The table below covers 10 crystals that contain nickel. The density of states near the Fermi level and Fermi velocity in it were calculated with PBEsol, using FLEUR MaX-R8.1. We took the structures as relaxed with LDA and then ran the calculations on them. You get the mean atomic mass straight from the formula, so it isn't a calculated result.

| crystal | DOS within 0.2 eV of the Fermi level (states/eV per atom) | mean atomic mass (u) | mean Fermi velocity (×10⁵ m/s) |
|---|---|---|---|
| VNi2 (Immm) | 0.808 | 56.11 | 3.65 |
| Al2CoNi (P4/mmm) | 0.549 | 42.90 | 3.90 |
| NiPd (R-3m) | 1.532 | 82.56 | 2.98 |
| Ni2CuRu (Cmmm) | 1.372 | 70.50 | 2.42 |
| TaNiSi (half-Heusler) | 0.702 | 89.24 | 3.95 |
| NiPt (R-3m) | 1.436 | 126.89 | 3.43 |
| TiFeNiRe (P4mm) | 1.178 | 87.15 | 2.02 |
| MnNi2Cu (Cmmm) | 1.017 | 58.97 | 2.75 |
| FeNiPt2 (P4/mmm) | 0.846 | 126.17 | 3.49 |
| VNiSi (half-Heusler) | 1.320 | 45.91 | 1.52 |

Now compare density of states near the Fermi level with Fermi velocity: crystals with a higher density of states near the Fermi level mostly have a lower Fermi velocity. Against the trend, NiPd has a higher density of states near the Fermi level than TiFeNiRe, 1.532 states/eV per atom against 1.178 states/eV per atom, and a Fermi velocity that is higher, 2.98 ×10⁵ m/s against 2.02 ×10⁵ m/s. Among these crystals, TaNiSi has the highest Fermi velocity, 3.95 ×10⁵ m/s, while VNiSi has the lowest, 1.52 ×10⁵ m/s.